**Computed values for crystals of space group Cc: effective electron mass, effective hole mass and mean nearest-neighbour distance**

The table below lists the effective electron mass, effective hole mass and mean nearest-neighbour distance of 9 crystals of space group Cc, all calculated with PBEsol in GPAW. Whether all of these crystals can be made is not something a calculation of this kind can show, and some are known only on paper.

```
crystal     electron mass (mₑ)  hole mass (mₑ)  mean nearest-neighbour distance (Å)
Zn3CdHgTe5               0.055            0.13                                 2.66
GaCuSeS                  0.073            0.21                                 2.31
GaAgSeS                  0.089            0.21                                 2.38
AlCuSeS                  0.158            0.45                                 2.30
In2Ag2GeS6               0.178            0.93                                 2.37
Ge2N2O                   0.311            1.81                                 1.81
AlAuSeS                  0.357            0.36                                 2.33
GeCN2O                   0.765            1.91                                 1.51
PtGeO3                   0.784            1.80                                 1.92
```

The effective hole mass tends to run against the mean nearest-neighbour distance. Crystals whose mean nearest-neighbour distance is larger mostly show a smaller effective hole mass, though not in every case. Exceptions exist, and In2Ag2GeS6 and GaCuSeS provide one. Although In2Ag2GeS6 has the larger mean nearest-neighbour distance of the two, 2.37 Å against 2.31 Å, its effective hole mass of 0.93 mₑ is larger than that of GaCuSeS, 0.21 mₑ. For GaAgSeS the mean nearest-neighbour distance is 2.38 Å, for In2Ag2GeS6 it is 2.37 Å, hardly different. The effective hole mass of the two, 0.21 mₑ and 0.93 mₑ, differs clearly.